Sheets that contain hafnium: electron affinity, ionisation energy and minimum direct gap

The electron affinity, ionisation energy and minimum direct gap of 15 sheets that contain hafnium are given in the table. All of them were obtained from calculations with LDA in Quantum ESPRESSO 7.5. The crystal structures themselves had been relaxed beforehand with a different method, PBE+D3(BJ).

\begin{tabular}{lrrrr}
\hline
crystal & form & electron affinity (eV) & ionisation energy (eV) & minimum direct gap (eV) \\
\hline
ZrHf2Se6 & 2 layers & 5.4 & 5.69 & 1.17 \\
Hf3TeSe5 & single layer & 5.2 & 5.43 & 1.22 \\
HfPtS4 & 2 layers & 5.4 & 6.30 & 1.10 \\
HfBrN & 3 layers & 4.5 & 6.34 & 2.35 \\
HfSe2 & parallel, Se over Hf & 5.4 & 5.67 & 1.37 \\
ZrHfS4 & 4 layers & 5.6 & 6.49 & 0.86 \\
ZrHfN2Cl2 & single layer & 4.9 & 6.92 & 2.23 \\
Zr3HfSe8 & single layer & 5.4 & 5.74 & 0.32 \\
HfIN & 3 layers & 4.3 & 5.20 & 2.03 \\
ZrHf2S6 & single layer & 5.5 & 6.54 & 1.14 \\
HfCdCl6 & single layer & 4.6 & 8.13 & 3.57 \\
ZrHf3Se4S4 & 2 layers & 5.5 & 5.96 & 0.54 \\
HfTiS4 & 2 layers & 6.0 & 6.18 & 0.24 \\
HfSeS & 3 layers & 5.4 & 5.87 & 1.48 \\
HfS2 & 3 layers & 5.5 & 6.47 & 1.78 \\
\hline
\end{tabular}

- The minimum direct gap and the electron affinity mostly move in opposite directions here, with a larger minimum direct gap usually meaning a smaller electron affinity.
- An example that does not fit is ZrHf2S6, whose minimum direct gap of 1.14 eV is larger than the 0.32 eV of Zr3HfSe8, while its electron affinity, at 5.5 eV, is larger than the 5.4 eV of Zr3HfSe8.
- Averaged over the 3 crystals that contain nitrogen, the electron affinity is 4.6 eV. For the remaining crystals the mean is 5.4 eV.
- The electron affinity ranges from 4.3 eV for HfIN up to 6.0 eV for HfTiS4.